### Crystals of three elements: longitudinal speed of sound and elastic constant C33

Calculations with PET-OMat-S, run in UPET, supplied the longitudinal speed of sound and elastic constant C33 of the 15 crystals of three elements collected in the table below.

```
crystal   structure  longitudinal speed of sound (km/s)  C33 (GPa)
MgZn4Se5        R3m                                 4.3      99.33
CdCuS2         P3m1                                 4.2     115.93
HfNbC2       P4/mmm                                 6.9     555.37
LiRuP         P-62m                                 6.1     123.05
CoNi2Cu         R3m                                 5.7     339.77
CoPtTe2       P-3m1                                 3.6     180.64
TiMoSi        P-62m                                 6.9     243.80
Ta4VC5         R-3m                                 6.6     510.45
LiAuI2          R3m                                 2.3      29.74
AlIrMo2      P4/mmm                                 5.7     261.89
La2CdCu      P4/mmm                                 3.2      62.74
Ga2InP3      P6_3mc                                 5.3     151.02
TiSiS4     I4_1/amd                                 6.8     228.31
K3Co2Cl7     I4/mmm                                 4.0      44.85
GaInSe3    P6_3/mmc                                 3.7      77.67
```

In most cases, the crystals with the higher elastic constant C33 are also the ones with the higher longitudinal speed of sound. The comparison between CoPtTe2 and MgZn4Se5 breaks the pattern. The elastic constant C33 is 180.64 GPa for CoPtTe2 and 99.33 GPa for MgZn4Se5, but the longitudinal speed of sound of CoPtTe2, 3.6 km/s, is lower than the 4.3 km/s found for MgZn4Se5.